For 8 crystals of space group P6_3/mmc the calculated minimum direct gaps are given below. The calculations used PBE and were run in FLEUR MaX-R8.1. Structural relaxation was done beforehand with LDA. The mean atomic mass is fixed by the formula and is not an output of the calculations.

| crystal | mean atomic mass (u) | minimum direct gap (eV) |
|---|---|---|
| ScN | 29 | 1.093 |
| AlCuO2 | 31 | 2.546 |
| CuScO2 | 35 | 2.338 |
| GaCuO2 | 41 | 1.891 |
| GaInO3 | 47 | 2.064 |
| InCuO2 | 53 | 0.890 |
| MgTe | 76 | 0.666 |
| K3Bi | 82 | 0.240 |

Of all entries, AlCuO2 shows the largest minimum direct gap (2.546 eV) and K3Bi the smallest (0.240 eV). In most pairs of crystals, the one with the larger minimum direct gap has the lower mean atomic mass. CuScO2 and ScN go against this tendency. CuScO2 has the larger minimum direct gap (2.338 eV against 1.093 eV), yet its mean atomic mass is higher (35 u against 29 u). Averaged over the 5 crystals that contain oxygen, the minimum direct gap is 1.946 eV. For the rest it is 0.666 eV. For AlCuO2 2.546 eV, GaCuO2 1.891 eV, InCuO2 0.890 eV, only one element changes, moving down a group, and the minimum direct gap falls throughout.